Below are 11 crystals of space group I4/mmm that contain indium with their elastic constant C12, elastic constant C33, elastic constant C11 and volume per atom. All values are calculated, with PET-MAD-S 1.6 in UPET.

```
crystal    C12 (GPa)  C33 (GPa)  C11 (GPa)  volume per atom (Å³)
In2TeS2        97.76      72.04         27                  24.2
InPb2          44.42      60.92         34                  29.8
In             35.40      48.54         41                  26.0
YSc2InAs4      33.58     142.39        166                  22.5
V2In          133.32     193.77        190                  15.8
YSc2InP4       35.50     178.71        200                  20.6
YSc2InN4       92.75     337.30        331                  12.6
Lu2InN3        59.10     333.09        349                  13.0
Sc3InN4       103.56     339.26        351                  11.7
Sc2InN3        64.86     321.46        387                  11.8
Ga2InN3        71.31     315.45        421                  10.6
```

Of the crystals listed, InPb2 has the largest volume per atom (29.8 Å³) and Ga2InN3 the smallest volume per atom (10.6 Å³). The elastic constant C11 and the volume per atom tend to move in opposite directions, with some exceptions.

The tendency does not hold for InPb2 and In2TeS2. The elastic constant C11 of InPb2 is higher (34 GPa against 27 GPa), but its volume per atom (29.8 Å³) is larger than that of In2TeS2 (24.2 Å³). Averaged over the 5 crystals that contain nitrogen, the volume per atom is 11.9 Å³. For the rest it is 23.1 Å³.